The table below lists the shear modulus and formation energy of 13 crystals that contain vanadium, calculated with MACE-MPA-0 in MACE.

```
crystal       structure  shear modulus (GPa)  formation energy (eV/atom)
VW4C5             P-6m2                  236                       -0.15
HfTa2V2C5          Imm2                  191                       -0.63
VMo3N4            P-3m1                  188                       -0.57
ZrVCN            P4/mmm                  147                       -1.00
Ta3Nb2VAsP5          Cm                  119                       -0.83
Zr2HfVN4           Cmmm                  118                       -1.53
ZrHfVN3           P-3m1                  114                       -1.50
Ta3NbV2N3            P1                   99                       -0.86
VCrNi8             P4/m                   93                       -0.10
VMnAsP             P3m1                   87                       -0.50
ZrTiV2Co4Si4         Pm                   85                       -0.72
TaV3C4            P-6m2                   55                       -0.31
TiV3Co8Sn4        Pm-3m                   27                       -0.15
```

No clear trend links the formation energy to the shear modulus in these results. At the top of the range for formation energy is VCrNi8, with -0.10 eV/atom. At the bottom is Zr2HfVN4, with -1.53 eV/atom.